Point defects in crystals that contain nickel compared by density of states near the Fermi level and change in volume per atom

Calculated values of density of states near the Fermi level and change in volume per atom are tabulated for 8 point defects in crystals that contain nickel. The method is PBE and the program VASP 6.6.1.

```
crystal	crystal structure	defect	DOS within 0.4 eV of the Fermi level (states/eV per atom)	change in volume (%)
Ni3Pt	Cu3Au type	Zn-doped, cell of 32 atoms	1.5	-0.7
Ti3NiSi4	Pmc2_1	16.7% Ta	0.5	0.3
AlNi2As	Pmn2_1	25% Zn, −0.8% biaxial strain in the (001) plane	0.4	0.3
Al3CoNiRu	P3m1	16.7% Pd	0.5	0.6
NiPtIr2Si4	Pm	12.5% Ga	0.3	1.3
CoNi4Si10	I4/mmm	5% As	0.3	1.4
YNi2Si2	I4/mmm	Ag-doped, cell of 25 atoms	0.6	2.2
ScNi2	cubic Laves	25% Cu	0.7	2.4
```

In this table the change in volume per atom and the density of states near the Fermi level show no clear relation. Crystals that contain silicon (4 of them) have an average density of states near the Fermi level of 0.4 states/eV per atom, and the others one of 0.8 states/eV per atom.